We calculated outward shift of the neighbours and maximum shift of a host atom for 13 point defects in crystals that contain tellurium. All values come from Stillinger-Weber calculations carried out in LAMMPS.

```
crystal       crystal structure                                                                                        defect  mean outward shift of neighbours (Å)  max. shift of a host atom (Å)
HgZnTe2                  P6_3mc                                                                  Zn vacancy, cell of 31 atoms                                 -0.31                            1.0
Zn5HgTe6                   P3m1                                             Zn-on-Te antisite (site 3 of 6), cell of 36 atoms                                 -0.07                            0.1
Mo5Te2Se8                     –                                      Te-on-Se antisite (site 4 of 8), sheet, cell of 30 atoms                                  0.02                            0.1
ZnCdHgTe3                  P3m1                                                                  Cd vacancy, cell of 23 atoms                                 -0.54                            0.7
Zn2Cd2TeSe2S               P3m1                                                           Cd-on-Te antisite, cell of 32 atoms                                  0.01                            0.0
Zn3HgTe2Se2                Pmm2                                                           Zn-on-Hg antisite, cell of 32 atoms                                 -0.11                            0.1
Zn2TeSe                    P3m1  Zn vacancy (next to 1 Se and 3 Te), +3% biaxial strain in the (0001) plane, cell of 35 atoms                                 -0.24                            0.4
Zn3Hg3Te5Se                P3m1                                                    Te vacancy (site 4 of 5), cell of 35 atoms                                 -0.12                            0.2
Zn2CdHg2Te5                  Cm                                             Hg-on-Zn antisite (site 2 of 2), cell of 30 atoms                                  0.11                            0.1
ZnCd5Te3Se3                  Cm                                                    Se vacancy (site 2 of 3), cell of 35 atoms                                  0.03                            0.1
Cd2TeS                      R3m                                              Te-on-S antisite (site 1 of 2), cell of 32 atoms                                  0.16                            0.2
Zn5TeSe3S                  Imm2                                                    Zn vacancy (site 2 of 5), cell of 29 atoms                                 -0.08                            0.3
HgCdTe2                     R3m                                                    Hg vacancy (site 1 of 2), cell of 31 atoms                                 -0.57                            0.6
```

Crystals with a larger outward shift of the neighbours tend to have a smaller maximum shift of a host atom, though not in every case. A departure from this pattern is seen for the Te-on-S antisite in Cd2TeS and the Cd-on-Te antisite in Zn2Cd2TeSe2S. Their outward shifts of the neighbours are 0.16 Å and 0.01 Å, so the Te-on-S antisite in Cd2TeS has the larger outward shift of the neighbours, but the maximum shifts of a host atom are 0.2 Å and 0.0 Å, so the maximum shift of a host atom of the Te-on-S antisite in Cd2TeS is larger. Of the crystals in the table, 7 contain mercury. Their mean outward shift of the neighbours is -0.23 Å, against -0.02 Å for the others.